What you see in the table are the maximum atomic spin moment and band gap of 7 crystals of space group C2/m that contain oxygen, calculated with r2SCAN using VASP 6.6.1. We took the structures as relaxed with PBEsol and did not relax them again. Keep in mind that the mean atomic mass comes from the formula, not from the calculations.

```json
[
  {"crystal": "Er2Si2O7", "mean atomic mass (u)": 45.7, "max. spin moment of an atom (μB)": 2.927, "band gap (eV)": 3.035},
  {"crystal": "CuCrO2", "mean atomic mass (u)": 36.9, "max. spin moment of an atom (μB)": 2.808, "band gap (eV)": 1.865},
  {"crystal": "Sr2MnTeO6", "mean atomic mass (u)": 45.4, "max. spin moment of an atom (μB)": 4.453, "band gap (eV)": 0.554},
  {"crystal": "MnCuO2", "mean atomic mass (u)": 37.6, "max. spin moment of an atom (μB)": 3.754, "band gap (eV)": 0.148},
  {"crystal": "AlRuSb2O6", "mean atomic mass (u)": 46.8, "max. spin moment of an atom (μB)": 0.762, "band gap (eV)": 0.000},
  {"crystal": "Sr2RuSnO6", "mean atomic mass (u)": 49.1, "max. spin moment of an atom (μB)": 1.476, "band gap (eV)": 0.000},
  {"crystal": "KVO2", "mean atomic mass (u)": 30.5, "max. spin moment of an atom (μB)": 1.755, "band gap (eV)": 0.000}
]
```

The maximum atomic spin moment and the band gap mostly go up together here. Where the maximum atomic spin moment is larger, the band gap is usually larger too. One pair that breaks the pattern is Sr2MnTeO6 and Er2Si2O7. The maximum atomic spin moment of Sr2MnTeO6 is 4.453 μB and that of Er2Si2O7 is 2.927 μB, yet the band gap of Sr2MnTeO6, 0.554 eV, is smaller than the 3.035 eV of Er2Si2O7. MnCuO2 and CuCrO2 break the pattern too. MnCuO2 has the larger maximum atomic spin moment of the two (3.754 μB against 2.808 μB), but its band gap of 0.148 eV is smaller than the 1.865 eV of CuCrO2.